### Calculated lattice parameter a and lattice parameter b of crystals of space group Immm that contain carbon

For 7 crystals of space group Immm that contain carbon, the lattice parameter a and lattice parameter b given below were calculated with PET-OMat-S using UPET.

| crystal | a (Å) | b (Å) |
|---|---|---|
| Zr3CN2 | 3.2801 | 4.630 |
| Zr2VCN2 | 3.2240 | 4.437 |
| Mg3NiC4 | 3.3556 | 4.334 |
| Hf3CN2 | 3.2368 | 4.568 |
| Hf2Ta3C5 | 3.2089 | 4.540 |
| Ti3CN2 | 3.0282 | 4.275 |
| Sc3FeC4 | 3.4164 | 4.344 |

The lattice parameter a is largest for Sc3FeC4, with 3.4164 Å, and smallest for Ti3CN2, with 3.0282 Å. The lattice parameter b does not follow the lattice parameter a in any evident manner here. The lattice parameter a follows no steady trend down the group in the series Ti3CN2 3.0282 Å, Zr3CN2 3.2801 Å, Hf3CN2 3.2368 Å. Of the entries, 4 contain nitrogen. Their lattice parameter a averages 3.1923 Å, against 3.3270 Å for the others.